### Calculated Young's modulus, transverse speed of sound and longitudinal speed of sound of crystals of three elements

For 16 crystals of three elements, the table gives the Young's modulus, transverse speed of sound and longitudinal speed of sound, as calculated with MACE-MPA-0 in MACE.

| crystal | Young's modulus (GPa) | transverse speed of sound (km/s) | longitudinal speed of sound (km/s) |
|---|---|---|---|
| Al2CS (P-4m2) | 150 | 4.70 | 8.53 |
| Ti2MoN3 (Immm) | 299 | 4.10 | 8.13 |
| HfNb5N6 (P-6m2) | 461 | 4.44 | 7.98 |
| CeZr3O8 (Pm-3m) | 224 | 3.66 | 7.31 |
| GeSnO4 (Pmmm) | 251 | 3.95 | 7.13 |
| Ru3PbO8 (C2/m) | 167 | 2.92 | 5.82 |
| Mg6Se5S (C2/m) | 104 | 3.31 | 5.53 |
| In3Ni9C (P4/mmm) | 178 | 2.75 | 5.23 |
| Nb6AlIn (Pm-3) | 164 | 2.85 | 5.12 |
| MnCoS2 (R-3m) | 91 | 2.64 | 5.09 |
| Ti6GaPb (Pm-3) | 108 | 2.45 | 4.85 |
| GdYO2 (R3m) | 80 | 2.24 | 4.53 |
| Na7LiSe4 (P-43m) | 40 | 2.46 | 4.35 |
| NiPdGe (Pmn2_1) | 72 | 1.64 | 4.01 |
| Ga3In2Sb5 (R3m) | 56 | 2.00 | 3.70 |
| Na2TeO3 (P-3) | 41 | 2.03 | 3.67 |

Young's modulus and longitudinal speed of sound mostly rise together: a higher Young's modulus usually means a higher longitudinal speed of sound. An exception: the Young's modulus of GeSnO4 is higher than that of Al2CS (251 GPa against 150 GPa), but its longitudinal speed of sound is lower (7.13 km/s against 8.53 km/s). Young's modulus: maximum 461 GPa (HfNb5N6), minimum 40 GPa (Na7LiSe4).